Calculated surface energy and mean nearest-neighbour distance of films with (110) faces

Each of the 11 films with (110) faces in the table was calculated with MACE-MPA-0 using MACE, and the columns give their surface energy and mean nearest-neighbour distance.

| crystal | crystal structure | film | surface energy (J/m²) | mean nearest-neighbour distance (Å) |
|---|---|---|---|---|
| Ni2Cu3(110) | I4/mmm | 5.3 Å | 1.706 | 2.4725 |
| Li3Sb(110) | Fm-3m | 6.9 Å | 0.588 | 2.7277 |
| TiFe(110) | CsCl type | 12.4 Å | 2.393 | 2.5123 |
| Al2Ru(110) | I4/mmm | 4.5 Å | 1.585 | 2.5960 |
| Al2CoCu(110) | P4/mmm | 4.0 Å | 1.554 | 2.4879 |
| NbP(110) | I4_1md | 7.1 Å | 1.857 | 2.4525 |
| CsRbSnBr6(110) | F-43m | 3.9 Å | 0.090 | 2.8786 |
| TlAs(110) | zinc blende | 9.0 Å | 0.261 | 2.6907 |
| FePd(110) | P4/mmm | 9.6 Å | 1.730 | 2.6408 |
| Li2Se(110) | antifluorite | 12.8 Å | 0.421 | 2.5609 |
| Li(110) | fcc | 10.7 Å | 0.482 | 2.9204 |

There is a general tendency in the table for the surface energy to be lower when the mean nearest-neighbour distance is larger. FePd(110) and Al2CoCu(110) go against this trend. FePd(110) has the larger mean nearest-neighbour distance of the two (2.6408 Å against 2.4879 Å), yet its surface energy, 1.730 J/m², is higher than that of Al2CoCu(110), 1.554 J/m².

The highest surface energy in the table belongs to TiFe(110) (2.393 J/m²), the lowest to CsRbSnBr6(110) (0.090 J/m²). Taking the 3 crystals that contain lithium as one group and the rest as another, the mean surface energy comes to 0.497 J/m² and 1.397 J/m².